# Point defects in crystals that contain germanium: maximum atomic spin moment and density of states near the Fermi level

The table lists the maximum atomic spin moment and density of states near the Fermi level of 7 point defects in crystals that contain germanium, calculated with PBEsol in GPAW.

| crystal | crystal structure | defect | max. spin moment of an atom (μB) | DOS within 0.4 eV of the Fermi level (states/eV per atom) |
|---|---|---|---|---|
| Mn6Ni16Ge7 | Fm-3m | Pb-doped, cell of 29 atoms | 3.50 | 0.7 |
| Mn2IrGe | F-43m | 25% Sb | 3.00 | 0.7 |
| La2Mn3Ir3Ge4 | P2/m | 25% In | 2.73 | 0.7 |
| Mn2Ge | P6_3/mmc | 25% As | 1.88 | 1.0 |
| Co4SiGe | Pmc2_1 | 12.5% Fe | 1.30 | 1.0 |
| Co5Ru2Si2Ge2 | P3m1 | 20% Al | 1.16 | 0.8 |
| CeLuMgGe2 | Cmmm | 25% Si | 0.39 | 1.3 |

Of all entries, Pb-doped Mn6Ni16Ge7 has the largest maximum atomic spin moment, at 3.50 μB, and CeLuMgGe2 with 25% Si the smallest, at 0.39 μB. As the maximum atomic spin moment rises, the density of states near the Fermi level mostly drops, though not in every case.

Compare Mn2Ge with 25% As and Co5Ru2Si2Ge2 with 20% Al: Mn2Ge with 25% As has the larger maximum atomic spin moment, 1.88 μB against 1.16 μB, yet its density of states near the Fermi level of 1.0 states/eV per atom is higher than the 0.8 states/eV per atom found for Co5Ru2Si2Ge2 with 20% Al. Averaged over the 4 entries that contain manganese, the maximum atomic spin moment is 2.78 μB. For the rest it is 0.95 μB.